We report the band gap and electronic permittivity of 10 crystals of three elements, calculated at the AM05 level with VASP 6.6.1. The geometries used here come from earlier relaxations with PBEsol. We list the mean atomic mass for reference. It follows from the formula.

```
crystal          structure  band gap (eV)  electronic relative permittivity  mean atomic mass (u)
Tl3IBr2              P-6m2            1.7                             5.476                   150
HfPtGe        half-Heusler            1.2                            16.731                   149
PbIF                P4/nmm            1.9                             5.838                   118
PbClF               P4/nmm            3.4                             4.661                    87
CsKSe         half-Heusler            2.0                             3.453                    84
YTaO4                P-4m2            2.3                             5.908                    56
BaCa2S3              P-3m1            1.9                             5.252                    52
AlTlF4              P4/mmm            4.3                             2.779                    51
YAlO3     cubic perovskite            2.8                             4.672                    33
Mg3Zn2O5              R-3m            2.4                             3.873                    28
```

As a general tendency, the band gap is smaller in crystals whose electronic permittivity is higher. YAlO3 and CsKSe go against this trend: YAlO3 has the higher electronic permittivity of the two (4.672 against 3.453), yet its band gap is larger (2.8 eV against 2.0 eV). Another counterexample comes from YTaO4 and BaCa2S3. Although YTaO4 shows the higher electronic permittivity of the two, at 5.908 against 5.252, its band gap is larger, with 2.3 eV for YTaO4 and 1.9 eV for BaCa2S3.